In the table below, 14 crystals of three elements are listed together with their maximum atomic spin moment, mean nearest-neighbour distance, density and formation energy, which were calculated with PBE using Quantum ESPRESSO.

\begin{tabular}{lrrrrr}
\hline
crystal & structure & max. spin moment of an atom (μB) & mean nearest-neighbour distance (Å) & density (g/cm³) & formation energy (eV/atom) \\
\hline
Co4S5F3 & Imm2 & 1.42 & 2.1123 & 4.451 & -0.65 \\
Cr3GeO8 & Pmmm & 1.78 & 1.9074 & 5.087 & -1.81 \\
Fe2Ni5Cu3 & P4/mmm & 2.90 & 2.4505 & 8.609 & 0.04 \\
Mn2PbSb & P-6m2 & 3.38 & 2.7804 & 8.530 & 0.18 \\
PdRuSi & P-62m & 0.24 & 2.4247 & 9.187 & -0.39 \\
ScMn6Ge6 & P6/mmm & 2.06 & 2.5402 & 7.307 & -0.33 \\
Co2NiCu & P-6m2 & 1.78 & 2.4753 & 8.934 & 0.07 \\
Al2Co2Cu & I4/mmm & 1.39 & 2.4920 & 6.371 & -0.25 \\
CoRh2Ir & Pmm2 & 2.06 & 2.6577 & 13.908 & 0.02 \\
TiNbO4 & Pca2\_1 & 0.30 & 1.9413 & 4.812 & -2.77 \\
LiFeF4 & I4\_1/amd & 3.79 & 1.8684 & 3.276 & -2.38 \\
MnGa2O4 & spinel & 3.91 & 2.0305 & 5.519 & -1.73 \\
Mn3MoO8 & P2/m & 2.33 & 1.9072 & 5.428 & -1.77 \\
MnCoAs & half-Heusler & 3.01 & 2.3994 & 7.370 & -0.18 \\
\hline
\end{tabular}

The values of the formation energy and of the maximum atomic spin moment show no evident relation to each other in this table. The largest maximum atomic spin moment in the table is found for MnGa2O4 (3.91 μB), the smallest for PdRuSi (0.24 μB). Averaged over the 5 crystals that contain manganese, the maximum atomic spin moment is 2.94 μB, and averaged over the others, 1.74 μB.

The densities obtained with PBE are usually slightly too low, since this method usually gives volumes slightly larger than measured.